Calculated band gaps of crystals of space group I-4m2 that contain phosphorus

Calculations with PBE in SIESTA give the band gaps of the 7 crystals of space group I-4m2 that contain phosphorus listed here. Before these calculations, the structures were relaxed with a different method, PBEsol. The mean atomic mass follows from the formula alone and does not come from the calculations.

```
crystal     band gap (eV)  mean atomic mass (u)
GaB2PN2              0.93                    25
Al3Ga2As4P           1.32                    55
CaMnFeP2             0.00                    43
GaIn2P3              0.99                    65
CaNiAgP2             0.00                    54
AlB2PN2              1.00                    18
CaCoNiP2             0.00                    44
```

The band gap does not settle the mean atomic mass, as GaIn2P3 and AlB2PN2 show. Their band gap is close (0.99 eV against 1.00 eV), while their mean atomic mass is 65 u against 18 u. The mean atomic mass does not follow the band gap in any clear way for these crystals. Grouping the table shows a mean band gap of 0.00 eV among the 3 crystals that contain calcium and of 1.06 eV among the remainder. Band gaps calculated with PBE are usually smaller than measured ones.